For 15 crystals that contain magnesium, we report the volume per atom and band gap as obtained from calculations with r2SCAN+D3(BJ)-ATM, run in the unnamed plane-wave code. The mean atomic mass is included for reference and comes from the formula, not from the calculations.

```
crystal            volume per atom (Å³)  band gap (eV)  mean atomic mass (u)
MgGeSb2 (I-42d)                    31.0           0.76                  85.1
MgZn3Cd2O6 (Cm)                    13.1           0.99                  45.1
MgSnO2 (P4_2mc)                    17.0           1.27                  43.8
MgZn4S3O2 (Imm2)                   16.1           1.36                  41.4
Mg4VO5 (I4/m)                       9.4           1.56                  22.8
MgSnO2 (P4/nmm)                    14.5           1.83                  43.8
MgZn3Se4 (P3m1)                    23.3           2.11                  67.0
MgCdTe2 (I-42d)                    34.0           2.16                  98.0
MgCdSe2 (I-42d)                    27.2           2.17                  73.7
Mg2ZnCd2S5 (Imm2)                  22.8           2.56                  49.9
MgCdS2 (I-42d)                     23.7           2.75                  50.2
MgO (rock salt)                     9.2           5.79                  20.2
MgCl2 (Pnnm)                       21.3           5.87                  31.7
MgSiO3 (Cmcm)                       8.1           6.12                  20.1
MgAl2O4 (spinel)                    9.4           6.26                  20.3
```

The volume per atom is largest for MgCdTe2, with 34.0 Å³, and smallest for MgSiO3, with 8.1 Å³. Across the table, crystals with a higher mean atomic mass tend to have a larger volume per atom as well, although the trend is not strict. An example that runs the other way is MgZn3Cd2O6, whose mean atomic mass of 45.1 u is higher than the 31.7 u of MgCl2, while its volume per atom, 13.1 Å³, is smaller than the 21.3 Å³ found for MgCl2. In the series MgCdS2 23.7 Å³, MgCdSe2 27.2 Å³, MgCdTe2 34.0 Å³, where only one element changes as it moves down its group, the volume per atom rises at every step.

Not every crystal here is known to be makeable, since calculations of this kind do not settle that question, and some exist only on paper.